### Computed density of states near the Fermi level and Fermi velocity of crystals of two elements

We calculated the density of states near the Fermi level and Fermi velocity of 19 crystals of two elements with PBE in Quantum ESPRESSO 7.5. The table gives the values. The mean atomic mass was taken from the chemical formula and was not calculated.

```
crystal     structure  mean atomic mass (u)  DOS within 0.2 eV of the Fermi level (states/eV per atom)  mean Fermi velocity (×10⁵ m/s)
TiW            P2_1/m                 115.9                                                        1.2                            3.23
WGe           WC type                 128.2                                                        0.3                            4.82
TaSi        rock salt                 104.5                                                        0.6                            6.43
WN        zinc blende                  98.9                                                        0.9                            4.72
ZnTe        NiAs type                  96.5                                                        0.3                            5.12
TaV            P2_1/m                 115.9                                                        1.6                            3.14
CaN2           I4/mmm                  22.7                                                        0.5                            5.33
TaRu           P4/mmm                 141.0                                                        1.0                            4.80
GaCd3            R-3m                 101.7                                                        0.4                            9.30
ScTe        rock salt                  86.3                                                        0.8                            5.48
ZrH          P4_2/mmc                  46.1                                                        0.5                            3.53
Ga2Pt    antifluorite                 111.5                                                        0.4                            9.67
ScPt        CsCl type                 120.0                                                        0.6                            6.88
CoCu3            Pmmm                  62.4                                                        0.9                            2.94
Ni2Pd          I4/mmm                  74.6                                                        1.7                            2.50
SiSn            I-4m2                  73.4                                                        0.4                           12.20
ScPt3      Cu3Au type                 157.5                                                        0.7                            3.82
Ni3Cu            R-3m                  59.9                                                        1.4                            2.46
Al2Cu    antifluorite                  39.2                                                        0.3                           11.44
```

WGe and TaRu had nearly the same Fermi velocity (4.82 ×10⁵ m/s and 4.80 ×10⁵ m/s) but a clearly different density of states near the Fermi level: 0.3 states/eV per atom against 1.0 states/eV per atom. The Fermi velocity and the density of states near the Fermi level mostly ran in opposite directions: crystals with a higher Fermi velocity generally showed a lower density of states near the Fermi level. The tendency did not hold for ScPt and WGe. Although the Fermi velocity of ScPt was higher (6.88 ×10⁵ m/s, compared with 4.82 ×10⁵ m/s), its density of states near the Fermi level came out higher (0.6 states/eV per atom, compared with 0.3 states/eV per atom). Likewise, ZrH had a density of states near the Fermi level of 0.5 states/eV per atom while ScTe had one of 0.8 states/eV per atom, which was higher, even though ScTe had the higher Fermi velocity (5.48 ×10⁵ m/s against 3.53 ×10⁵ m/s).